**Minimum direct gap, electron affinity and ionisation energy computed for films that contain silicon**

The minimum direct gap, electron affinity and ionisation energy given below for 6 films that contain silicon come from calculations with PBE+rVV10L in VASP. The geometries used here come from earlier relaxations with PBE.

| crystal | crystal structure | film | minimum direct gap (eV) | electron affinity (eV) | ionisation energy (eV) |
|---|---|---|---|---|---|
| SnGeSiC(11-20) | P3m1 | 7.5 Å | 0.15 | 4.4 | 4.59 |
| Si3Ge4C(11-20) | P3m1 | 9.5 Å | 0.30 | 4.5 | 4.75 |
| SiGe(110) | zinc blende | 15.8 Å, H-capped | 0.87 | 3.6 | 4.48 |
| Si2Ge(010) | Imm2 | 5.9 Å, H-capped | 1.48 | 3.4 | 4.88 |
| SiC(10-10) | wurtzite | 5.4 Å, H-capped | 3.44 | 1.7 | 5.08 |
| ZrSiO4(001) | I4_1/a | 8.0 Å | 4.09 | 3.4 | 7.40 |

There is a general tendency for the minimum direct gap to be smaller where the electron affinity is larger. Si3Ge4C(11-20) and SnGeSiC(11-20) go against this tendency: with an electron affinity of 4.5 eV, Si3Ge4C(11-20) exceeds SnGeSiC(11-20) (4.4 eV) in this respect, yet its minimum direct gap, 0.30 eV, is larger than that of SnGeSiC(11-20), 0.15 eV. Si3Ge4C(11-20) stands out with the largest electron affinity, 4.5 eV, whereas the smallest value, 1.7 eV, is found for SiC(10-10).